**Minimum optical phonon frequency, shear modulus and static permittivity of crystals of space group Imm2**

I calculated the minimum optical phonon frequency, shear modulus and static permittivity of 16 crystals of space group Imm2 with PBEsol, using VASP 6.6.1, and collect the results in the table below.

| crystal | min. optical phonon at Γ (cm⁻¹) | shear modulus (GPa) | static relative permittivity |
|---|---|---|---|
| Mg3Te2Se | 49.14 | 13 | 7.8 |
| Mg3TeSeS | 54.20 | 14 | 7.5 |
| MgCd2S3 | 54.27 | 18 | 8.5 |
| AlGa4AsP4 | 65.93 | 50 | 12.7 |
| Zn3SeS2 | 76.79 | 32 | 9.5 |
| Al2BSbAs2 | 90.74 | 48 | 12.6 |
| Al2GaAsP2 | 97.84 | 45 | 11.7 |
| AlGa2P3 | 99.89 | 50 | 11.9 |
| SrSc2TiO6 | 104.05 | 51 | 22.1 |
| Al3AsP2 | 105.88 | 44 | 10.9 |
| ZnSiO3 | 106.71 | 95 | 12.6 |
| LuScInN3 | 107.53 | 119 | 46.1 |
| Al2GaP3 | 111.90 | 48 | 11.2 |
| BaSc2TiO6 | 125.10 | 62 | 20.9 |
| Si2N2O | 160.14 | 87 | 6.3 |
| MgSiO3 | 175.35 | 94 | 12.4 |

The static permittivity ranges from 6.3 for Si2N2O to 46.1 for LuScInN3. On the whole, the static permittivity rises with the shear modulus: where the shear modulus is higher, the static permittivity is mostly higher too.

I find a departure from this tendency in Si2N2O and Al2GaAsP2. The shear modulus is 87 GPa for Si2N2O and 45 GPa for Al2GaAsP2, so it is higher for Si2N2O, yet the static permittivity of Si2N2O, 6.3, is lower than the 11.7 of Al2GaAsP2. Of the crystals in the table, 3 contain scandium. Their static permittivity averages 29.7, against 10.4 for all others.